Computed distance to the site's neighbours and change in volume per atom of point defects in crystals that contain antimony

This log entry collects the distance to the site's neighbours and change in volume per atom of 9 point defects in crystals that contain antimony, calculated at the PBE level in the unnamed code.

```
crystal       crystal structure                                          defect  mean distance to neighbours (Å)  change in volume (%)
In4SbAs2P                  Amm2                                          25% Sn                            2.797                 2.562
GaInSbP                    P3m1  25% Si, +2% biaxial strain in the (0001) plane                            2.561                 1.198
RhSb3                      Im-3                                        4.17% Pb                            2.874                 0.659
Al4Ga4Sb5As3                 Cm                      Te-doped, cell of 32 atoms                            2.776                 0.617
GaSb                zinc blende                      Cd-doped, cell of 54 atoms                            2.782                 0.563
In6SbAs5                     Pm                      Si-doped, cell of 24 atoms                            2.605                -0.449
Ga3InSb4                     Cm                      Mg-doped, cell of 32 atoms                            2.772                -0.602
Al2In2Sb3As                  Pm                       P-doped, cell of 32 atoms                            2.554                -0.748
LaFe4Sb12                  Im-3                                        4.17% Si                            2.344                -1.120
```

The largest distance to the site's neighbours in the table belongs to RhSb3 with 4.17% Pb (2.874 Å), the smallest distance to the site's neighbours to LaFe4Sb12 with 4.17% Si (2.344 Å). Sorting by distance to the site's neighbours roughly sorts by change in volume per atom as well, with a larger distance to the site's neighbours usually meaning a larger change in volume per atom.

Not every pair follows the tendency. The distance to the site's neighbours of Cd-doped GaSb is larger than that of GaInSbP with 25% Si (2.782 Å versus 2.561 Å), while its change in volume per atom of 0.563 % is smaller than the 1.198 % of GaInSbP with 25% Si. Although In4SbAs2P with 25% Sn and Te-doped Al4Ga4Sb5As3 hardly differ in distance to the site's neighbours (2.797 Å versus 2.776 Å), their change in volume per atom values, 2.562 % and 0.617 %, are clearly different.